### Crystals that contain copper: formation energy, transverse speed of sound, shear modulus and elastic constant C12

Below are 14 crystals that contain copper. Their formation energy, transverse speed of sound, shear modulus and elastic constant C12 were calculated with SevenNet-0. The program was SevenNet 0.13.0.

| crystal | structure | formation energy (eV/atom) | transverse speed of sound (km/s) | shear modulus (GPa) | C12 (GPa) |
|---|---|---|---|---|---|
| InNi2CuBi | P3m1 | 0.01 | 1.275 | 15.7 | 84.09 |
| Hf2Cu3 | P4/nmm | -0.14 | 1.560 | 27.7 | 128.87 |
| Fe8Ni3Cu | P-3m1 | 0.03 | 1.713 | 24.0 | 64.49 |
| HfCu2Si2 | I4/mmm | -0.43 | 2.031 | 34.8 | 134.76 |
| Zr3Ga2Cu4 | P-62m | -0.33 | 2.138 | 34.8 | 109.30 |
| Ga2CuPSe2 | I-4m2 | -0.47 | 2.156 | 23.0 | 39.53 |
| Al5Ni3CuRh | P4mm | -0.67 | 2.243 | 31.5 | 145.39 |
| Al5Ni3CuRu | P4mm | -0.62 | 2.245 | 31.3 | 139.16 |
| CoCu3 | Cu3Au type | 0.16 | 2.258 | 44.9 | 136.70 |
| CoNiCu2 | I-4m2 | 0.10 | 2.259 | 45.5 | 146.12 |
| Mg4CuSe5 | I4/mmm | -0.94 | 2.507 | 28.5 | 39.75 |
| AlCoCu2 | P-3m1 | 0.00 | 2.583 | 47.7 | 141.07 |
| NiCuRh | I4mm | 0.05 | 2.610 | 68.3 | 125.14 |
| Al2Cu | antifluorite | -0.20 | 2.766 | 31.1 | 84.93 |

Crystals with a higher elastic constant C12 mostly have a higher shear modulus as well. Compare Al5Ni3CuRh with NiCuRh. Al5Ni3CuRh has an elastic constant C12 of 145.39 GPa, NiCuRh one of 125.14 GPa. Still, Al5Ni3CuRh has a lower shear modulus, with 31.5 GPa against 68.3 GPa. Group the crystals by whether they contain cobalt. There are 3 that do, with a mean shear modulus of 46.0 GPa. The others have a mean shear modulus of 31.9 GPa.